# Distance to the site's neighbours, density of states near the Fermi level and change in volume per atom of point defects in crystals that contain aluminium

The table lists the distance to the site's neighbours, density of states near the Fermi level and change in volume per atom of 17 point defects in crystals that contain aluminium. All values were calculated with PBE in VASP.

| crystal | crystal structure | defect | mean distance to neighbours (Å) | DOS within 0.4 eV of the Fermi level (states/eV per atom) | change in volume (%) |
|---|---|---|---|---|---|
| Cr4AlGaC2 | P-6m2 | 25% P | 2.34 | 0.856 | 4.651 |
| AlCoIr2 | P-3m1 | Fe-doped, cell of 32 atoms | 2.70 | 0.833 | 0.203 |
| Al3Ni2 | R-3m | 12.5% Pd | 2.68 | 0.672 | 1.792 |
| Ti3Al2MoN2 | P3m1 | B-doped, cell of 32 atoms | 2.14 | 0.503 | 1.497 |
| TiTaAl4 | Imma | Ge-doped, cell of 24 atoms | 2.82 | 0.486 | 0.054 |
| NbAlWC | P-6m2 | N-doped, cell of 32 atoms | 2.17 | 0.486 | -0.318 |
| TiAl2 | I4_1/amd | Zn-doped, cell of 24 atoms | 2.82 | 0.468 | -0.308 |
| AlNi | P4/mmm | 25% Fe, −1% biaxial strain in the (001) plane | 2.50 | 0.460 | -0.590 |
| Al2Si | I4/mmm | Ni-doped, cell of 27 atoms | 2.76 | 0.402 | -0.103 |
| ZrAl3 | I4/mmm | Cd-doped, cell of 36 atoms | 2.97 | 0.398 | 0.940 |
| Al2CoRh | P4/mmm | Mn-doped, cell of 32 atoms | 2.48 | 0.394 | -0.795 |
| ZrTaAlC | P-3m1 | 12.5% Pb | 3.12 | 0.361 | 1.128 |
| Al5Cu3 | Pmm2 | 10% Ga | 2.75 | 0.332 | 0.220 |
| Hf2Al4C5 | R-3m | Mo-doped, cell of 33 atoms | 2.31 | 0.191 | -1.226 |
| AlGaAsN | P3m1 | Sn-doped, cell of 36 atoms | 2.53 | 0.164 | 2.302 |
| MgAl3B8 | P6/mmm | 12.5% C | 1.75 | 0.142 | 3.188 |
| Al3GaPN3 | P3m1 | 16.7% Zn | 1.97 | 0.091 | 1.046 |

By change in volume per atom, Cr4AlGaC2 with 25% P comes out on top with 4.651 % and Mo-doped Hf2Al4C5 at the bottom with -1.226 %. In this set, the distance to the site's neighbours and the change in volume per atom seem to vary independently of each other. Crystals that contain gallium (3 of them) average 2.666 % in change in volume per atom, against 0.406 % for the remainder.